This table holds calculated mean nearest-neighbour distances for 11 crystals that contain oxygen. The method is MACE-MPA-0, and the program is MACE. The mean atomic mass is not a calculated result. It follows from the formula.

\begin{tabular}{lrrr}
\hline
crystal & structure & mean nearest-neighbour distance (Å) & mean atomic mass (u) \\
\hline
LiMnPO4 & R-3 & 1.676 & 22 \\
Ag2SO4 & Fddd & 1.739 & 45 \\
ZrHfTi2O8 & I-4 & 1.910 & 41 \\
LaTiAl2O6 & R32 & 1.965 & 34 \\
HfVO4 & Cmmm & 1.991 & 49 \\
MgZn2O3 & C2 & 1.992 & 34 \\
MgSn2O4 & Imma & 2.111 & 47 \\
NaPd2O3 & R-3m & 2.118 & 47 \\
La2TiFeO6 & Fm-3m & 2.125 & 48 \\
Sr2YTaO6 & I4/m & 2.159 & 54 \\
ZrTeO & I-4m2 & 2.386 & 78 \\
\hline
\end{tabular}

The mean nearest-neighbour distance is largest for ZrTeO, at 2.386 Å, and smallest for LiMnPO4, at 1.676 Å. As mean atomic mass rises, mean nearest-neighbour distance mostly rises too. Compare Ag2SO4 with MgZn2O3. With 45 u, Ag2SO4 has the higher mean atomic mass (against 34 u), yet its mean nearest-neighbour distance of 1.739 Å is smaller than the 1.992 Å of MgZn2O3.